**Calculated density of states near the Fermi level and Fermi velocity for crystals of two elements**

I calculated the density of states near the Fermi level and Fermi velocity for 7 crystals of two elements with rVV10, using Quantum ESPRESSO, and put the results in the table below. The atomic positions and cells were relaxed with PBE first, and the calculations here were run on those structures.

| crystal | structure | DOS within 0.2 eV of the Fermi level (states/eV per atom) | mean Fermi velocity (×10⁵ m/s) |
|---|---|---|---|
| Si3C | R3m | 0.18 | 6.32 |
| NbN | wurtzite | 0.30 | 3.15 |
| HfN | rock salt | 0.31 | 10.66 |
| SiGe | NiAs type | 0.37 | 11.13 |
| SiGe | I-4m2 | 0.38 | 13.10 |
| In2Ag | R3m | 0.43 | 9.57 |
| NbV | Cmmm | 1.64 | 3.91 |

The density of states near the Fermi level ranges from 0.18 states/eV per atom for Si3C up to 1.64 states/eV per atom for NbV. As far as this table goes, the density of states near the Fermi level doesn't follow the Fermi velocity in any consistent way.